**Data for crystals of four elements: Poisson's ratio, elastic constant C11 and birefringence**

Calculations with PBE in VASP were performed for 11 crystals of four elements, and the resulting Poisson's ratio, elastic constant C11 and birefringence are collected in the table below.

| crystal | Poisson's ratio | C11 (GPa) | birefringence, extraordinary less ordinary index |
|---|---|---|---|
| Ba2CaMoO6 (I4/m) | 0.36 | 178 | 0.01 |
| ScGaIn2O6 (R3) | 0.32 | 281 | -0.06 |
| BaNbAsO6 (P312) | 0.32 | 200 | -0.32 |
| TiSnPb2O6 (P4mm) | 0.32 | 175 | -0.10 |
| Ca2ZrHfO6 (P4/mmm) | 0.27 | 273 | 0.00 |
| NaLaTi2O6 (Fm-3m) | 0.26 | 329 | 0.00 |
| BaCaHf2O6 (P4/mmm) | 0.26 | 328 | 0.00 |
| HfAl2GeO6 (P4/mmm) | 0.25 | 367 | -0.15 |
| ScAlGaN3 (P3m1) | 0.25 | 440 | -0.04 |
| BaHfAl2O6 (P4/mmm) | 0.24 | 307 | -0.17 |
| Ba2HfTiO6 (Fm-3m) | 0.24 | 293 | 0.00 |

The highest elastic constant C11 in the table is found for ScAlGaN3 (440 GPa), the lowest for TiSnPb2O6 (175 GPa). A higher elastic constant C11 tends to go with a lower Poisson's ratio in this table.

NaLaTi2O6 and Ba2HfTiO6 run against this tendency. Although NaLaTi2O6 has the higher elastic constant C11 (329 GPa, compared with 293 GPa for Ba2HfTiO6), its Poisson's ratio of 0.26 is higher than the 0.24 of Ba2HfTiO6. For the 3 crystals that contain aluminium, the mean elastic constant C11 is 371 GPa. For the remaining crystals it is 257 GPa.